**Crystals that contain hafnium, computed volume per atom, Young's modulus and minimum optical phonon frequency**

The table lists volume per atom, Young's modulus and minimum optical phonon frequency for 10 crystals that contain hafnium. All values were calculated with PET-OMAD-S in UPET 0.3.1.

\begin{tabular}{lrrrr}
\hline
crystal & structure & volume per atom (Å³) & Young's modulus (GPa) & min. optical phonon at Γ (cm⁻¹) \\
\hline
HfSe2 & P2\_1/c & 22.127 & 96 & 58.1 \\
HfS2 & P2\_1/c & 19.383 & 107 & 71.0 \\
HfAg & P4/nmm & 18.829 & 142 & 117.9 \\
HfTiSi4 & Amm2 & 14.913 & 229 & 152.8 \\
Zr3Hf2C2N3 & Immm & 11.983 & 379 & 110.8 \\
Hf3TiC4 & Pmmm & 11.715 & 395 & 132.0 \\
ZrHfWC3 & P3m1 & 11.564 & 428 & 104.3 \\
ZrHf2NbN4 & Cmmm & 11.249 & 359 & 61.7 \\
HfTa2NbC4 & Pmm2 & 11.239 & 396 & 91.9 \\
HfMo3N4 & C2/m & 10.262 & 463 & 129.9 \\
\hline
\end{tabular}

Crystals with a higher Young's modulus mostly have a smaller volume per atom. Hf3TiC4 and ZrHf2NbN4 break the trend. The Young's modulus is higher for Hf3TiC4 (395 GPa) than for ZrHf2NbN4 (359 GPa). The volume per atom is larger for Hf3TiC4 (11.715 Å³) than for ZrHf2NbN4 (11.249 Å³).